Computed density, band gap and volume per atom for crystals that contain sulfur

I ran LDA calculations in Quantum ESPRESSO 7.5 for 9 crystals that contain sulfur, and the table below gives the density, band gap and volume per atom that came out of them.

```json
[
  {"crystal": "HfS2", "structure": "fluorite", "density (g/cm³)": 7.095, "band gap (eV)": 0.000, "volume per atom (Å³)": 18.9},
  {"crystal": "NbS", "structure": "WC type", "density (g/cm³)": 6.956, "band gap (eV)": 0.000, "volume per atom (Å³)": 14.9},
  {"crystal": "K3Li5S4", "structure": "P-43m", "density (g/cm³)": 1.805, "band gap (eV)": 2.798, "volume per atom (Å³)": 21.5},
  {"crystal": "SrZrSO2", "structure": "P4/mmm", "density (g/cm³)": 4.739, "band gap (eV)": 1.880, "volume per atom (Å³)": 17.0},
  {"crystal": "Al2HgS4", "structure": "I-4", "density (g/cm³)": 4.258, "band gap (eV)": 2.133, "volume per atom (Å³)": 21.3},
  {"crystal": "ZnCd2HgS4", "structure": "P-4m2", "density (g/cm³)": 5.667, "band gap (eV)": 0.570, "volume per atom (Å³)": 22.7},
  {"crystal": "NaLi3S2", "structure": "Fd-3m", "density (g/cm³)": 1.881, "band gap (eV)": 3.187, "volume per atom (Å³)": 15.9},
  {"crystal": "InS", "structure": "I4/mcm", "density (g/cm³)": 5.287, "band gap (eV)": 0.000, "volume per atom (Å³)": 23.1},
  {"crystal": "Ga4TeSeS2", "structure": "P3m1", "density (g/cm³)": 4.938, "band gap (eV)": 0.324, "volume per atom (Å³)": 23.1}
]
```

The band gap and the density broadly run against each other here, so that a larger band gap usually comes with a lower density. An example that does not follow the pattern is ZnCd2HgS4, whose band gap of 0.570 eV exceeds the 0.000 eV of InS, while the density of ZnCd2HgS4 (5.667 g/cm³) is higher than that of InS (5.287 g/cm³).